**Results for crystals of two elements: density and volume per atom**

For 8 crystals of two elements, the density and volume per atom were calculated with PBE+SOC, using VASP, and the results are collected in the table. The mean atomic mass in the table is not a calculated result but follows directly from the formula.

```json
[
  {"crystal": "PbS", "structure": "zinc blende", "density (g/cm³)": 5.4, "volume per atom (Å³)": 36.7, "mean atomic mass (u)": 119.63},
  {"crystal": "Cu3Au", "structure": "Cu3Au type", "density (g/cm³)": 12.1, "volume per atom (Å³)": 13.3, "mean atomic mass (u)": 96.90},
  {"crystal": "GaSb", "structure": "zinc blende", "density (g/cm³)": 5.3, "volume per atom (Å³)": 30.0, "mean atomic mass (u)": 95.74},
  {"crystal": "CsH", "structure": "P6_3/mmc", "density (g/cm³)": 2.8, "volume per atom (Å³)": 39.2, "mean atomic mass (u)": 66.96},
  {"crystal": "RuSi", "structure": "CsCl type", "density (g/cm³)": 8.4, "volume per atom (Å³)": 12.7, "mean atomic mass (u)": 64.58},
  {"crystal": "RhO2", "structure": "fluorite", "density (g/cm³)": 7.6, "volume per atom (Å³)": 9.9, "mean atomic mass (u)": 44.97},
  {"crystal": "SrAl3", "structure": "Cu3Au type", "density (g/cm³)": 3.1, "volume per atom (Å³)": 22.4, "mean atomic mass (u)": 42.14},
  {"crystal": "ZrO2", "structure": "Pm", "density (g/cm³)": 5.9, "volume per atom (Å³)": 11.5, "mean atomic mass (u)": 41.07}
]
```

Of all crystals in the table, Cu3Au has the highest density, at 12.1 g/cm³, and CsH the lowest, at 2.8 g/cm³. The density and the volume per atom move mostly in opposite directions: a higher density usually goes with a smaller volume per atom.

Compare PbS with SrAl3: although PbS has the higher density, 5.4 g/cm³ as opposed to 3.1 g/cm³, its volume per atom (36.7 Å³) is larger than that of SrAl3 (22.4 Å³). Density is the mean atomic mass divided by the volume per atom. For PbS the larger volume is outweighed by the heavier atoms, 119.63 u compared with 42.14 u for SrAl3, so PbS ends up denser. The comparison of Cu3Au with RhO2 shows yet another exception of the same kind. With 12.1 g/cm³, Cu3Au has the higher density (against 7.6 g/cm³ for RhO2), and still its volume per atom, 13.3 Å³, is larger than the 9.9 Å³ obtained for RhO2. The atoms of Cu3Au take up more room than those of RhO2, yet Cu3Au is denser. The reason is the mean atomic mass, which is 96.90 u for Cu3Au and 44.97 u for RhO2.